Using VASP with PBE, we computed band gap and formation energy for 9 crystals that contain lutetium. The values follow. Only the mean atomic mass is not a calculated quantity, as it is set by the formula.

| crystal | structure | band gap (eV) | formation energy (eV/atom) | mean atomic mass (u) |
|---|---|---|---|---|
| LuNbGe2O8 | I-4m2 | 2.9 | −2.3015 | 45.1 |
| LuCuPF | R3m | 0.2 | −1.7029 | 72.1 |
| LuGa2Ni2C | I4/mmm | 0.0 | −0.1991 | 74.0 |
| LuY2Bi3O9 | P31m | 2.2 | −2.3343 | 74.9 |
| Lu2Sc2As3P | I4/mmm | 0.0 | −1.4245 | 86.9 |
| LuZnTlC2 | P-4m2 | 0.0 | 0.7656 | 93.8 |
| LuN | P6_3/mmc | 0.8 | −1.7809 | 94.5 |
| LuRh2As2 | P4/nmm | 0.0 | −0.7635 | 106.1 |
| Lu4As3P | Pm-3m | 0.0 | −1.4930 | 119.5 |

Of all entries, LuZnTlC2 has the highest formation energy, at 0.7656 eV/atom, and LuY2Bi3O9 the lowest, at −2.3343 eV/atom. A larger band gap mostly goes with a lower formation energy. One case against the tendency is LuNbGe2O8 versus LuY2Bi3O9: band gap 2.9 eV against 2.2 eV, but formation energy −2.3015 eV/atom against −2.3343 eV/atom, so the formation energy of LuNbGe2O8 is higher. As is usual for PBE, the band gaps here are likely smaller than measured values.